## Fermi velocities of crystals with the Heusler structure

The Fermi velocities of 10 crystals with the Heusler structure follow. They were calculated with Elk, using WC. The crystal structures were relaxed beforehand with a different method, r2SCAN. The mean atomic mass is taken directly from the formula.

| crystal | mean atomic mass (u) | mean Fermi velocity (×10⁵ m/s) |
|---|---|---|
| MgAlIr2 | 109 | 8.824 |
| ScInPt2 | 137 | 7.436 |
| HfInCu2 | 105 | 7.193 |
| LiPd2Ge | 73 | 7.096 |
| ScGaPt2 | 126 | 7.008 |
| YInCu2 | 83 | 6.730 |
| ScPt2Sn | 138 | 6.444 |
| LiIn2Ge | 77 | 6.353 |
| ScInCu2 | 72 | 6.063 |
| MgIr2Ge | 120 | 3.150 |

The highest Fermi velocity belongs to MgAlIr2, at 8.824 ×10⁵ m/s. The lowest Fermi velocity belongs to MgIr2Ge, at 3.150 ×10⁵ m/s. The Fermi velocity does not predict the mean atomic mass here. No clear tendency is visible. For the 3 crystals that contain germanium, the Fermi velocity averages 5.533 ×10⁵ m/s. The remaining crystals average 7.100 ×10⁵ m/s.